Crystals of three elements: mean nearest-neighbour distance and minimum direct gap

The table lists the mean nearest-neighbour distance and minimum direct gap of 11 crystals of three elements. All values were calculated with HSE06 in the unnamed code.

| crystal | structure | mean nearest-neighbour distance (Å) | minimum direct gap (eV) |
|---|---|---|---|
| Pb7Se2S5 | C2/m | 2.9947 | 0.83 |
| Al2In3Sb5 | R3m | 2.7414 | 0.87 |
| Zn3HgSe4 | Cm | 2.4942 | 1.46 |
| Zn2HgSe3 | P1 | 2.4842 | 1.22 |
| SrCaO2 | P-3m1 | 2.4760 | 4.79 |
| ZnAl2Se4 | I-42m | 2.4184 | 3.06 |
| AlCuSe2 | I-42d | 2.4134 | 2.28 |
| Ba2SnO4 | I4/mmm | 2.2289 | 4.81 |
| Al2In3N5 | R3m | 2.0007 | 1.34 |
| LuSbO4 | I4_1/a | 1.9547 | 4.32 |
| ScB3N4 | P-43m | 1.6875 | 4.83 |

The mean nearest-neighbour distance of Pb7Se2S5 is the largest in this set, at 2.9947 Å. At the other end, ScB3N4 has a mean nearest-neighbour distance of 1.6875 Å. Mean nearest-neighbour distance and minimum direct gap tend to move in opposite directions. Where the mean nearest-neighbour distance is larger, the minimum direct gap is usually smaller.

SrCaO2 and Al2In3N5 run against this trend. SrCaO2 has the larger mean nearest-neighbour distance (2.4760 Å against 2.0007 Å). Yet its minimum direct gap is larger, at 4.79 eV against 1.34 eV. Zn2HgSe3 and SrCaO2 have nearly the same mean nearest-neighbour distance, at 2.4842 Å and 2.4760 Å. Their minimum direct gaps differ clearly, at 1.22 eV and 4.79 eV.